Results for films that contain gallium: minimum direct gap, electron affinity, surface energy and mean nearest-neighbour distance

Below are 12 films that contain gallium with their minimum direct gap, electron affinity, surface energy and mean nearest-neighbour distance. The values come from calculations with r2SCAN, run in GPAW.

```
crystal          crystal structure    film  minimum direct gap (eV)  electron affinity (eV)  surface energy (J/m²)  mean nearest-neighbour distance (Å)
GaInAs2(11-20)                 R3m   8.3 Å                    1.380                     3.8                  0.582                                 2.49
AlGa2SbAs2(100)              I-4m2   6.2 Å                    0.838                     4.8                  0.728                                 2.49
Ga2InSbAs2(100)               Imm2   4.2 Å                    1.694                     3.7                  0.449                                 2.48
GaAs(110)              zinc blende   6.1 Å                    1.147                     4.7                  0.765                                 2.45
AlGa4As5(11-20)                R3m   6.0 Å                    0.823                     4.8                  0.788                                 2.44
Al2GaAs3(100)                 Imm2  12.1 Å                    1.676                     4.1                  0.816                                 2.44
GaAlAs2(11-20)                P3m1  16.0 Å                    1.647                     3.9                  0.713                                 2.44
LiGaSe2(110)                 I-42d  10.4 Å                    2.807                     3.5                  0.463                                 2.41
AlGa2As3(11-20)               P3m1   4.0 Å                    2.209                     3.6                  0.611                                 2.39
Ga2AsP(11-20)                  R3m   6.0 Å                    0.841                     4.8                  0.842                                 2.38
Ga2GeS(110)                  I-42d   4.0 Å                    1.850                     3.6                  0.515                                 2.37
GaB2As3(100)                  Imm2   3.6 Å                    1.852                     3.8                  0.723                                 2.06
```

Crystals with a larger electron affinity mostly have a higher surface energy too. One exception is AlGa2SbAs2(100) against Al2GaAs3(100). AlGa2SbAs2(100) has the larger electron affinity (4.8 eV against 4.1 eV), but its surface energy is lower: 0.728 J/m² against 0.816 J/m². The surface energy ranges from 0.449 J/m² for Ga2InSbAs2(100) to 0.842 J/m² for Ga2AsP(11-20).